For 10 crystals of space group Pmm2, the maximum zone-centre phonon frequency without LO shift and formation energy given below were computed with MACE 0.3.16 at the MACE-MPA-0 level. The mean atomic mass is not a computed quantity but follows directly from the chemical formula.

| crystal | mean atomic mass (u) | max. phonon at Γ, no LO shift (cm⁻¹) | formation energy (eV/atom) |
|---|---|---|---|
| AlGe2Sn | 72.7 | 205.9 | 0.184 |
| InBSbP | 69.6 | 474.1 | 0.098 |
| Zn3BiP | 87.2 | 260.0 | 0.037 |
| Fe3Pd5 | 87.5 | 232.6 | -0.057 |
| MnFeCo2Ni4 | 57.9 | 263.7 | -0.064 |
| In4As3P | 89.4 | 299.3 | -0.244 |
| Zr2TiWSi4 | 65.8 | 342.9 | -0.412 |
| YSc6InN8 | 36.6 | 599.1 | -1.621 |
| ScCuSeO | 50.9 | 423.8 | -1.622 |
| Na2MgGeO4 | 25.9 | 588.8 | -1.931 |

With some exceptions, the crystals with a higher mean atomic mass show a lower maximum zone-centre phonon frequency without LO shift. This tendency is not without exceptions. Although In4As3P has the higher mean atomic mass (89.4 u against 72.7 u for AlGe2Sn), its maximum zone-centre phonon frequency without LO shift of 299.3 cm⁻¹ is higher than that of AlGe2Sn, 205.9 cm⁻¹. The maximum zone-centre phonon frequency without LO shift ranges from 205.9 cm⁻¹ for AlGe2Sn to 599.1 cm⁻¹ for YSc6InN8. Averaged over the 3 crystals that contain indium, the maximum zone-centre phonon frequency without LO shift is 457.5 cm⁻¹. The other crystals average 331.1 cm⁻¹.